Volume per atom and density of states near the Fermi level of crystals of space group R-3m

The volume per atom and density of states near the Fermi level of 12 crystals of space group R-3m were calculated with PBE in CP2K 2026.2 and are listed below.

| crystal | volume per atom (Å³) | DOS within 0.2 eV of the Fermi level (states/eV per atom) |
|---|---|---|
| ZrNbO4 | 10.9 | 0.952 |
| AuSbS2 | 21.1 | 0.285 |
| CrW4 | 15.2 | 0.532 |
| Al3Cu | 15.2 | 0.413 |
| Ni4CuAgSn2 | 14.4 | 0.581 |
| Ga2PCl | 20.8 | 0.340 |
| MgCd2Ag4Sn | 20.2 | 0.263 |
| Zr2Hf3C5 | 12.6 | 0.142 |
| La4Se3 | 31.6 | 0.828 |
| In4CoAu | 22.4 | 0.615 |
| Zr2Hf2TiN5 | 11.5 | 0.384 |
| TiAl | 16.8 | 1.109 |

Sorting by density of states near the Fermi level gives no clear order in the volume per atom.

The calculations say nothing about whether every one of these crystals can be made. Some have only been described on paper.